For 8 point defects in crystals that contain oxygen I have computed the maximum gap near the Fermi level and substitution energy with r2SCAN, using GPAW. The results are collected in the table below.

```
crystal,crystal structure,defect,max. gap near the Fermi level (eV),substitution energy (eV)
Zn2Co3O8,P6_3mc,"Mg-doped, cell of 26 atoms",0.464,-2.392
AlAgO2,P6_3/mmc,"Cu-doped, cell of 32 atoms",1.636,-0.208
LuAl2BiO6,R3,"Ge-doped, cell of 40 atoms",1.919,1.043
TaNbO5,Pm,"H-doped, cell of 28 atoms",2.445,4.163
MgO,rock salt,"Na-doped, cell of 32 atoms",5.790,4.946
SrTiO3,cubic perovskite,"Bi-doped, cell of 40 atoms",2.519,6.355
AlInCdO4,Imma,"P-doped, cell of 28 atoms",0.509,6.542
KNbO3,R3m,"Ru-doped, cell of 35 atoms",1.347,7.213
```

I have looked for a pattern linking substitution energy and maximum gap near the Fermi level in these data and found none that is clear. The largest maximum gap near the Fermi level in the table belongs to Na-doped MgO and the smallest to Mg-doped Zn2Co3O8. Each defect is taken as neutral, and atoms are exchanged with the pure elements when computing its energy.